This table covers 11 crystals of space group Cmmm that contain fluorine. Their maximum zone-centre phonon frequency without LO shift, mean nearest-neighbour distance, transverse speed of sound and shear modulus were calculated with PET-MAD-S 1.6 using UPET 0.3.1.

```
crystal	max. phonon at Γ, no LO shift (cm⁻¹)	mean nearest-neighbour distance (Å)	transverse speed of sound (km/s)	shear modulus (GPa)
Sc2InF9	637	2.0190	3.600	40.0
YSc2F9	627	2.0313	3.652	36.3
LuSc2F9	621	2.0248	3.288	37.7
Mo2P3F3	517	2.1441	3.524	43.4
NaAsF4	460	2.0732	2.447	20.5
YAg2Te2F	457	2.7281	1.836	20.6
Li2YTe2F	410	2.6122	2.479	23.9
CuAsF4	401	2.0856	1.766	13.7
Sr3PbF8	342	2.5141	2.524	33.2
Rb2YTe2F	192	2.8668	1.738	13.4
K2YTe2F	184	2.8297	1.946	14.8
```

Rb2YTe2F shows the largest mean nearest-neighbour distance in the table (2.8668 Å), while Sc2InF9 shows the smallest (2.0190 Å). In most cases, a crystal whose mean nearest-neighbour distance is larger has a lower maximum zone-centre phonon frequency without LO shift. Against the trend, YAg2Te2F combines a larger mean nearest-neighbour distance than CuAsF4 (2.7281 Å versus 2.0856 Å) with a higher maximum zone-centre phonon frequency without LO shift (457 cm⁻¹ versus 401 cm⁻¹).

Some of these crystals exist only on paper, and calculations like these do not tell whether all of them can be made.